The table below lists Debye temperature, minimum optical phonon frequency, volume per atom and estimated Vickers hardness for 6 crystals that contain tin. All values were calculated with PBE in VASP.

```
crystal  structure  elastic Debye temperature (K)  min. optical phonon at Γ (cm⁻¹)  volume per atom (Å³)  estimated Vickers hardness (GPa)
Sn3N4        Fd-3m                          500.2                             99.9                  13.6                                14
SiSn3C4      P-43m                          543.8                            138.5                  14.7                                15
Sn5C3        P-43m                          287.0                             69.6                  20.9                                 5
SiSn         P-3m1                          235.8                             51.4                  27.8                                 3
Si3Sn5       P-43m                          270.4                             51.4                  30.0                                 5
GeSn          Pmma                          233.2                             42.5                  30.1                                 4
```

Sorting by minimum optical phonon frequency roughly sorts by Debye temperature too. A higher minimum optical phonon frequency mostly means a higher Debye temperature. The minimum optical phonon frequency of SiSn3C4 is the highest in the set (138.5 cm⁻¹). The minimum optical phonon frequency of GeSn is the lowest (42.5 cm⁻¹).

Expect slightly large volumes from PBE, and so slightly low densities.